The table lists the minimum direct gap and mean nearest-neighbour distance of 6 crystals of three elements, calculated with r2SCAN+D3(BJ) in VASP 6.6.1. The mean atomic mass is not a result of the calculations. It follows directly from the chemical formula.

| crystal | structure | minimum direct gap (eV) | mean atomic mass (u) | mean nearest-neighbour distance (Å) |
|---|---|---|---|---|
| BiSeCl | P6_3mc | 1.635 | 107.80 | 2.8638 |
| InAlSb2 | P3m1 | 0.926 | 96.33 | 2.7061 |
| Zr2SeS3 | P3m1 | 1.059 | 59.60 | 2.6019 |
| In2Ge2O7 | Fd-3m | 2.160 | 44.26 | 1.9439 |
| SiGe3C4 | P-43m | 2.036 | 36.75 | 1.9218 |
| Mg3H4O5 | P-3m1 | 4.906 | 13.08 | 1.3329 |

Of the crystals in the table, Mg3H4O5 has the largest minimum direct gap (4.906 eV) and InAlSb2 has the smallest minimum direct gap (0.926 eV). On the whole, the minimum direct gap and the mean nearest-neighbour distance move in opposite directions: where the minimum direct gap is larger, the mean nearest-neighbour distance is mostly smaller. An exception can be seen in BiSeCl and InAlSb2. With a minimum direct gap of 1.635 eV against 0.926 eV, BiSeCl has the larger minimum direct gap, and still its mean nearest-neighbour distance is larger: 2.8638 Å against 2.7061 Å for InAlSb2.